Using Quantum ESPRESSO and PBE, the band gaps were calculated for 9 crystals of space group P2_1 that contain nitrogen, as listed in the table below. The mean atomic mass in the table is not a calculated result. It follows directly from the formula.

| crystal | band gap (eV) | mean atomic mass (u) |
|---|---|---|
| ZrHfTi2N2 | 0.000 | 66 |
| Al2GaSbN2 | 0.680 | 46 |
| YAlInN3 | 1.942 | 45 |
| Al2GaAsN2 | 1.986 | 38 |
| YScAlN3 | 2.217 | 34 |
| Zn2SiGeN4 | 2.548 | 36 |
| Al2GaPN2 | 2.576 | 30 |
| Mg2SiGeN4 | 3.299 | 26 |
| MgZnSi2N4 | 3.528 | 25 |

MgZnSi2N4 has the largest band gap in the table, at 3.528 eV, and ZrHfTi2N2 the smallest, at 0.000 eV. A higher mean atomic mass tends to come with a smaller band gap in this table.

Zn2SiGeN4 does not fit this tendency. Its mean atomic mass is higher than that of YScAlN3 (36 u against 34 u), yet its band gap is larger (2.548 eV against 2.217 eV). In the series Al2GaPN2 2.576 eV, Al2GaAsN2 1.986 eV, Al2GaSbN2 0.680 eV, only one element changes, moving down its group, and the band gap goes down at every step. For the 3 crystals that contain silicon, the mean band gap is 3.125 eV, while the other crystals average 1.567 eV. Keep in mind that PBE usually underestimates band gaps compared with measurement. Calculations of this type leave open whether every one of these crystals can be made, and some have only ever existed on paper.